This entry records the ionisation energy, electron affinity and band gap of 6 films with (110) faces. The values came from HSE06 calculations run in Quantum ESPRESSO 7.5. Structures used here came from an earlier relaxation with PBEsol.

```
crystal    crystal structure             film  ionisation energy (eV)  electron affinity (eV)  band gap (eV)
NaCl(110)          rock salt           11.9 Å                     7.2                    1.59          5.590
RbBr(110)          rock salt           14.5 Å                     6.2                    1.35          4.898
KHS(110)              Pmc2_1            4.1 Å                     5.0                    1.11          3.854
AlP(110)         zinc blende            7.7 Å                     6.3                    4.18          2.144
Si(110)              diamond  9.6 Å, H-capped                     5.1                    3.41          1.695
BP(110)          zinc blende           11.2 Å                     6.1                    5.07          1.035
```

In most cases, a crystal with a larger electron affinity showed a smaller band gap. NaCl(110) and KHS(110) were one exception. Although NaCl(110) had the larger electron affinity (1.59 eV, against 1.11 eV for KHS(110)), its band gap of 5.590 eV was larger than the 3.854 eV of KHS(110).